Listed below are 13 crystals that contain hafnium together with their density of states near the Fermi level and density, as obtained from calculations with PBEsol in Quantum ESPRESSO 7.5.

| crystal | structure | DOS within 0.2 eV of the Fermi level (states/eV per atom) | density (g/cm³) |
|---|---|---|---|
| HfV2 | cubic Laves | 2.12 | 9.907 |
| HfNb | CsCl type | 1.89 | 11.759 |
| Hf2NiCu | Amm2 | 0.97 | 12.367 |
| HfCoW | Fmmm | 0.79 | 15.507 |
| HfCoNiSi2 | I-4m2 | 0.74 | 8.945 |
| HfTi2VSi4 | Pmm2 | 0.55 | 6.124 |
| Hf2NbVN4 | P-6m2 | 0.46 | 11.114 |
| HfTa2V2C5 | Immm | 0.37 | 11.257 |
| ZrHf2TiN4 | Cmmm | 0.35 | 10.425 |
| ZrHfN2 | I4_1/amd | 0.30 | 10.672 |
| HfTa2O6 | P-3m1 | 0.29 | 11.588 |
| HfW2Si3Ge3 | I4mm | 0.24 | 10.544 |
| ZrHf2C3 | P-3m1 | 0.14 | 10.802 |

- Among the entries, HfCoW has the highest density, at 15.507 g/cm³, and HfTi2VSi4 has the lowest density, at 6.124 g/cm³.
- Knowledge of the density of a crystal in this table gives little indication of its density of states near the Fermi level.
- The crystals HfNb and HfTa2O6 have nearly the same density (11.759 g/cm³ and 11.588 g/cm³) but clearly different values of density of states near the Fermi level (1.89 states/eV per atom and 0.29 states/eV per atom).